The following table presents the density and volume per atom of 10 crystals of space group P4mm, as calculated with r2SCAN using VASP. The column for mean atomic mass is derived from the composition of each crystal rather than from the calculations.

| crystal | density (g/cm³) | mean atomic mass (u) | volume per atom (Å³) |
|---|---|---|---|
| KSnO3 | 4.138 | 41.2 | 16.5 |
| Al2NiCu | 5.765 | 44.1 | 12.7 |
| Cu3S2 | 5.592 | 51.0 | 15.1 |
| CaIn2Si2 | 3.885 | 65.2 | 27.9 |
| TaVSi2AsP | 7.413 | 65.7 | 14.7 |
| TiTaNbNi9 | 9.873 | 70.8 | 11.9 |
| Ru4GeB | 10.268 | 81.3 | 13.1 |
| CsNa2CuTe2 | 3.676 | 82.9 | 37.5 |
| Hf3WCN3 | 14.077 | 96.7 | 11.4 |
| SrHfSb2Se2 | 7.154 | 111.3 | 25.8 |

Crystals with a higher density generally have a smaller volume per atom, although the relation is not strict. TaVSi2AsP and Al2NiCu do not follow the tendency. The density is 7.413 g/cm³ for TaVSi2AsP and 5.765 g/cm³ for Al2NiCu, so higher for TaVSi2AsP, while the volume per atom of TaVSi2AsP (14.7 Å³) is larger than that of Al2NiCu (12.7 Å³).

The mean atomic mass of TaVSi2AsP is 65.7 u, whereas that of Al2NiCu is 44.1 u. Because density is this mass divided by the volume per atom, the heavier atoms of TaVSi2AsP make it the denser crystal even though its volume per atom is larger. Among the crystals in the table, CsNa2CuTe2 has the largest volume per atom, at 37.5 Å³, and Hf3WCN3 has the smallest volume per atom, at 11.4 Å³.